The values below are maximum shift of a host atom and maximum gap near the Fermi level of 10 point defects in crystals that contain antimony, computed with PBEsol as implemented in the unnamed plane-wave code.

| crystal | crystal structure | defect | max. shift of a host atom (Å) | max. gap near the Fermi level (eV) |
|---|---|---|---|---|
| NbGa2SbO8 | Cm | O vacancy (site 8 of 8), cell of 35 atoms | 0.29 | 1.5 |
| Bi3SbTe5Se | – | Te vacancy (site 5 of 5), sheet, cell of 19 atoms | 0.20 | 0.4 |
| B3Sb2P | P3m1 | P-on-B antisite (next to 3 P and 1 Sb), +1% biaxial strain in the (0001) plane, cell of 54 atoms | 0.35 | 0.3 |
| Ga4SbAsP2 | I-4 | As vacancy, cell of 39 atoms | 0.75 | 0.4 |
| Al4GaSb5 | R3m | Ga interstitial, cell of 41 atoms | 0.11 | 0.7 |
| Bi2Sb2Te5S | P1 | Te vacancy (site 5 of 5), cell of 29 atoms | 0.36 | 0.3 |
| Al6Sb3As2P | Pm | As-on-Al antisite (site 4 of 6), cell of 48 atoms | 0.21 | 0.3 |
| AlGaInSb3 | Imm2 | In interstitial, cell of 31 atoms | 3.02 | 0.3 |
| Al3SbAs2 | P3m1 | Al vacancy (next to 3 As and 1 Sb), cell of 53 atoms | 0.66 | 0.7 |
| NbSbO4 | Pna2_1 | Nb interstitial, cell of 49 atoms | 0.84 | 0.7 |

Sorting by maximum gap near the Fermi level gives no clear order in maximum shift of a host atom. The largest maximum shift of a host atom in the table belongs to the In interstitial in AlGaInSb3 (3.02 Å), the smallest to the Ga interstitial in Al4GaSb5 (0.11 Å).